Calculated shear modulus, maximum zone-centre phonon frequency without LO shift and density of crystals of space group Cm

Here you will find 13 crystals of space group Cm, each with its shear modulus, maximum zone-centre phonon frequency without LO shift and density. None of these values are measured. They come from PET-MAD-S 1.6+D3(BJ) calculations run in UPET.

```
crystal	shear modulus (GPa)	max. phonon at Γ, no LO shift (cm⁻¹)	density (g/cm³)
BiSbSe3	20.27	199	6.756
BiSb3Te2Se4	18.76	201	6.496
Mo4TeSe4S3	29.38	420	6.329
TiPtSe2S2	23.79	400	6.316
InSbTe2Se	10.44	188	6.279
YGa4InN6	75.36	721	6.133
AlGaIn4As6	29.76	343	5.345
Zn3TeSeS	29.19	305	5.237
In3Se2S	16.01	299	5.224
YAlGaN3	75.33	750	4.966
Ga3Se2S	20.01	347	4.725
BeCu2SiSeS3	41.19	572	4.150
Al4GaAs5	40.09	378	4.066
```

Across the table, a higher maximum zone-centre phonon frequency without LO shift tends to go with a higher shear modulus. Compare TiPtSe2S2 with AlGaIn4As6. Although TiPtSe2S2 has the higher maximum zone-centre phonon frequency without LO shift (400 cm⁻¹, against 343 cm⁻¹), its shear modulus of 23.79 GPa is lower than the 29.76 GPa of AlGaIn4As6. If you separate the 9 crystals that contain selenium from the others, their mean shear modulus is 23.23 GPa, against 55.13 GPa for the remainder.